### On the ionisation energy and minimum direct gap of films with (001) faces

The following table contains the ionisation energy and minimum direct gap of 8 films with (001) faces. These values were obtained by calculation with PBE, run in VASP.

```json
[
  {"crystal": "Hf2Ge3O10(001)", "crystal structure": "–", "film": "7 Å, Hf at the surface", "ionisation energy (eV)": 3.83, "minimum direct gap (eV)": 1.4},
  {"crystal": "ScAlGaN3(001)", "crystal structure": "–", "film": "13 Å, Ga at the surface", "ionisation energy (eV)": 4.81, "minimum direct gap (eV)": 0.4},
  {"crystal": "CsGaS2(001)", "crystal structure": "C2/c", "film": "11.1 Å", "ionisation energy (eV)": 5.23, "minimum direct gap (eV)": 2.6},
  {"crystal": "SnSe2(001)", "crystal structure": "Fd-3m", "film": "11.1 Å", "ionisation energy (eV)": 5.65, "minimum direct gap (eV)": 0.3},
  {"crystal": "CsI3(001)", "crystal structure": "Pnma", "film": "5.2 Å", "ionisation energy (eV)": 6.09, "minimum direct gap (eV)": 2.1},
  {"crystal": "ScAlO3(001)", "crystal structure": "C2/m", "film": "11.5 Å", "ionisation energy (eV)": 6.45, "minimum direct gap (eV)": 3.4},
  {"crystal": "Al4SiO8(001)", "crystal structure": "C2/m", "film": "22.3 Å", "ionisation energy (eV)": 6.50, "minimum direct gap (eV)": 2.6},
  {"crystal": "MgF2(001)", "crystal structure": "rutile", "film": "9.3 Å", "ionisation energy (eV)": 7.98, "minimum direct gap (eV)": 6.0}
]
```

A larger minimum direct gap was usually found in the crystals whose ionisation energy was higher. One exception was SnSe2(001), whose ionisation energy of 5.65 eV was higher than the 3.83 eV of Hf2Ge3O10(001), while its minimum direct gap, 0.3 eV, was smaller than that of Hf2Ge3O10(001), 1.4 eV.